**Point defects in crystals that contain germanium and their change in volume per atom and distance to the site's neighbours**

The change in volume per atom and distance to the site's neighbours of 16 point defects in crystals that contain germanium are given below. Each value is a calculated result. The calculations used PBE in Quantum ESPRESSO.

| crystal | crystal structure | defect | change in volume (%) | mean distance to neighbours (Å) |
|---|---|---|---|---|
| SiGe3O8 | P2/m | 16.7% Al | -0.418 | 1.903 |
| Ge | P6_3/mmc | 12.5% In | 5.753 | 2.682 |
| GeSn4C3 | P-43m | N-doped, cell of 32 atoms | -4.243 | 2.249 |
| Si4Ge3Sn3 | Imm2 | 25% Ga | 1.576 | 2.607 |
| Si3GeC2 | I-4m2 | 25% N | 9.064 | 1.881 |
| Co8Si7Ge | R3 | 6.25% Ru | 1.515 | 2.604 |
| Si3Ge | Pm | Ga-doped, cell of 24 atoms | 0.706 | 2.420 |
| Si3Ge7 | R3m | 16.7% Mn | -3.580 | 2.348 |
| Ge3N4 | P6_3/m | Al-doped, cell of 28 atoms | 0.296 | 1.865 |
| Si3GeO8 | Pmmm | 6.25% Cl | 10.421 | 2.172 |
| GeSn2C | R3m | 25% P | -0.541 | 2.600 |
| Ti2Si3Ge | C2 | 8.33% As | 0.723 | 2.747 |
| Hf2SiGeO8 | I-4 | Zr-doped, cell of 24 atoms | 0.287 | 2.228 |
| Li2AuGe | F-43m | Ga-doped, cell of 32 atoms | -0.059 | 2.722 |
| Si6GeC5 | P31m | P-doped, cell of 36 atoms | 0.203 | 2.037 |
| Si5Ge6Sn | P3m1 | 4.17% C | -2.863 | 2.063 |

No clear link between the change in volume per atom and the distance to the site's neighbours appears in this table.